The minimum direct gaps of crystals that contain tellurium as calculated

This table holds calculated minimum direct gaps for 17 crystals that contain tellurium. I ran the calculations in Quantum ESPRESSO at the PBEsol level. The mean atomic mass in the table is not a calculated result. It follows from the formula.

```
crystal         structure  mean atomic mass (u)  minimum direct gap (eV)
MgCd4Te3Se2          Imm2                   101                      0.8
MgZn3Te4             Amm2                    91                      1.2
MgTe2                Pa-3                    93                      0.9
LiAgTe       half-Heusler                    81                      0.7
Zn3TeS2              P3m1                    65                      0.2
Be2Cd3TeS4          I-4m2                    61                      0.7
Ba5In4Te4S7          Imm2                    94                      1.2
Y2TeO2             I4/mmm                    67                      2.2
Sc2Ge2Te5           P-3m1                    97                      0.7
Pb2TeO5              C2/c                    78                      2.2
Sc2Ni2SnTe            R3m                    76                      0.8
Zn4TeSe2S            P3m1                    72                      0.3
NaY3TeSeS3            P-6                    66                      1.3
YAgTe2               P3m1                   113                      1.5
Sn2TeO5              C2/c                    56                      1.4
Pb2TeS               C2/m                   144                      0.5
CdPb3Te2Se2           R3m                   143                      0.6
```

For the crystals that contain oxygen, 3 in all, the minimum direct gap averages 1.9 eV, while the others average 0.8 eV. There is no clear tendency linking the minimum direct gap with the mean atomic mass among these crystals.